## Computed minimum optical phonon frequency and formation energy across crystals of space group Pm-3m

For 15 crystals of space group Pm-3m, minimum optical phonon frequency and formation energy were computed with MACE at the MACE-MPA-0 level and are collected below.

| crystal | min. optical phonon at Γ (cm⁻¹) | formation energy (eV/atom) |
|---|---|---|
| Ga4C | -71 | 0.58 |
| Ga3InB | -35 | 0.32 |
| LaGa6 | -71 | 0.21 |
| HgPd3C | -101 | 0.20 |
| Ti3AlSi | -146 | 0.13 |
| Nb15Ga | 98 | -0.04 |
| Sr3GaO | 63 | -1.28 |
| Lu3GaN4 | -147 | -1.37 |
| Ba3GeSe4 | -163 | -1.46 |
| Ba3GeS4 | -203 | -1.49 |
| Ca3SiO | 103 | -1.53 |
| Hf3VN4 | 95 | -1.63 |
| Sr4Te3Se | 56 | -1.82 |
| Ba4Te3Se | 40 | -1.85 |
| Ba3GeO4 | -373 | -2.03 |

- Minimum optical phonon frequencies range from -373 cm⁻¹ for Ba3GeO4 to 103 cm⁻¹ for Ca3SiO.
- Within this table, formation energy gives little indication of minimum optical phonon frequency.
- Crystals that contain germanium (3 in total) have a mean minimum optical phonon frequency of -246 cm⁻¹, against -10 cm⁻¹ for the others.

In the table below, imaginary phonon frequencies are listed as negative values. Their presence shows that the structure, as given, is not stable.